Elastic constant C11, linear thermal expansion coefficient at 300 K and band gap in a set of crystals that contain strontium

The table below lists the elastic constant C11, linear thermal expansion coefficient at 300 K and band gap of 14 crystals that contain strontium, and every value in it was calculated with PBEsol in VASP.

```
crystal     structure  C11 (GPa)  linear thermal expansion at 300 K (×10⁻⁶/K)  band gap (eV)
Sr3PbO          Pm-3m         92                                        16.20           0.00
SrSnB2O6          R-3        243                                         4.03           3.82
SrAl2Si2        P-3m1        129                                        10.69           0.00
SrGaSiH          P3m1        154                                        13.33           0.26
SrSn2As2         R-3m         99                                        13.06           0.00
SrAl2     cubic Laves        101                                        17.59           0.00
SrAg2Si2       I4/mmm        145                                        14.92           0.00
SrGaSnH          P3m1        117                                        15.54           0.44
SrAg2Ge2       I4/mmm        128                                        17.52           0.00
Sr2N             R-3m         75                                        11.93           0.00
SrAu2Si2       I4/mmm        164                                        15.34           0.00
SrTe        rock salt         86                                        15.25           1.55
SrPd2Si2       I4/mmm        167                                        13.62           0.00
SrSe        rock salt        107                                        14.39           2.02
```

If we sort the table by elastic constant C11, SrSnB2O6 comes out on top with 243 GPa, and Sr2N sits at the bottom with 75 GPa. If we compare the elastic constant C11 with the linear thermal expansion coefficient at 300 K, no clear pattern appears in these data. A similar elastic constant C11 does not guarantee a similar linear thermal expansion coefficient at 300 K, as SrAl2Si2 and SrAg2Ge2 show. With 129 GPa and 128 GPa, their elastic constant C11 hardly differs, but the linear thermal expansion coefficient at 300 K is 10.69 ×10⁻⁶/K and 17.52 ×10⁻⁶/K respectively.

It is worth remembering that such calculations say nothing about whether each of these crystals can be produced, and a few of them exist only on paper.